Crystals that contain arsenic compared by effective electron mass and effective hole mass

The table below lists the effective electron mass and effective hole mass of 10 crystals that contain arsenic, as calculated with WC in FLEUR. The structures used here are those obtained from a previous relaxation with PBEsol. Of the quantities listed, only the mean atomic mass is independent of the calculations, since it is fixed by the formula.

| crystal | electron mass (mₑ) | hole mass (mₑ) | mean atomic mass (u) |
|---|---|---|---|
| CaBe2As2 (P-3m1) | 0.393 | 0.22 | 41.6 |
| Al3As2P (P3m1) | 0.315 | 0.27 | 43.6 |
| Al3InAs2P2 (Pmm2) | 0.294 | 0.24 | 50.9 |
| NaLi2As (Heusler) | 0.292 | 0.27 | 27.9 |
| Al2SbAs (P-4m2) | 0.128 | 0.19 | 62.7 |
| Al3Sb2As (P3m1) | 0.093 | 0.18 | 66.6 |
| AlIn2AsP2 (P3m1) | 0.061 | 0.13 | 65.6 |
| AlGa2As3 (P3m1) | 0.044 | 0.11 | 65.2 |
| AlInAs2 (R3m) | 0.040 | 0.09 | 72.9 |
| GaAs (zinc blende) | 0.021 | 0.06 | 72.3 |

The effective hole mass and the effective electron mass rise together in most cases, though not in every pair of crystals. NaLi2As departs from this trend. Its effective hole mass is larger than that of CaBe2As2 (0.27 mₑ against 0.22 mₑ), yet its effective electron mass is smaller (0.292 mₑ against 0.393 mₑ).